Minimum optical phonon frequency, lattice parameter c and lattice parameter b for a set of crystals of space group Cc that contain oxygen

For 6 crystals of space group Cc that contain oxygen, minimum optical phonon frequency, lattice parameter c and lattice parameter b were calculated with PBEsol using the unnamed plane-wave code. The results are given below.

\begin{tabular}{lrrr}
\hline
crystal & min. optical phonon at Γ (cm⁻¹) & c (Å) & b (Å) \\
\hline
HfSiN2O & 108.8 & 5.342 & 5.630 \\
TiSiN2O & 142.8 & 5.086 & 5.806 \\
ZrSiN2O & 117.8 & 5.345 & 5.668 \\
SiGeN2O & 163.7 & 4.991 & 5.646 \\
TiGeN2O & 129.2 & 5.243 & 6.005 \\
SiSnN2O & 112.7 & 5.215 & 5.949 \\
\hline
\end{tabular}

A larger lattice parameter c mostly goes with a lower minimum optical phonon frequency in this table. The tendency does not hold for ZrSiN2O compared with HfSiN2O. With lattice parameter c values of 5.345 Å and 5.342 Å, their minimum optical phonon frequencies are 117.8 cm⁻¹ and 108.8 cm⁻¹, so the minimum optical phonon frequency of ZrSiN2O is higher. Replacing one element by the next member of its group lowers the minimum optical phonon frequency at each step: TiSiN2O 142.8 cm⁻¹, ZrSiN2O 117.8 cm⁻¹, HfSiN2O 108.8 cm⁻¹.